## Calculated Young's modulus, bulk modulus and volume per atom for crystals that contain sulfur

The table lists Young's modulus, bulk modulus and volume per atom for 11 crystals that contain sulfur, all calculated with PET-MAD-S 1.6 in UPET 0.3.1.

```
crystal	structure	Young's modulus (GPa)	bulk modulus (GPa)	volume per atom (Å³)
WMoS3O	Amm2	205.4	178.6	16.2
ZrS	WC type	241.5	128.2	18.1
Nb3S4	P6_3/m	130.8	85.4	19.6
LiCu2SbS4	I-42m	61.8	56.7	20.1
Cu2AgSbS4	I-42m	59.6	68.4	20.9
Ge3TeS2	P-3m1	94.0	58.6	22.1
NbRe3Te4S4	R3m	68.1	63.3	22.1
Mg3CdTeSeS2	Pmm2	48.4	49.3	26.6
BaWS4	I4_1/a	26.7	33.3	28.6
Hg4Se3S	P-43m	36.1	48.3	28.9
Cd3TeSeS	P3m1	41.8	46.2	29.6
```

On the whole, a higher bulk modulus went with a smaller volume per atom in this table. The comparison of NbRe3Te4S4 with LiCu2SbS4 ran the other way. With 63.3 GPa against 56.7 GPa, NbRe3Te4S4 had the higher bulk modulus, yet its volume per atom of 22.1 Å³ was larger than the 20.1 Å³ of LiCu2SbS4. A mean volume per atom of 28.4 Å³ was found for the 3 crystals that contain selenium, and of 21.0 Å³ for the others. Of the crystals listed, Cd3TeSeS had the largest volume per atom, 29.6 Å³, and WMoS3O the smallest volume per atom, 16.2 Å³.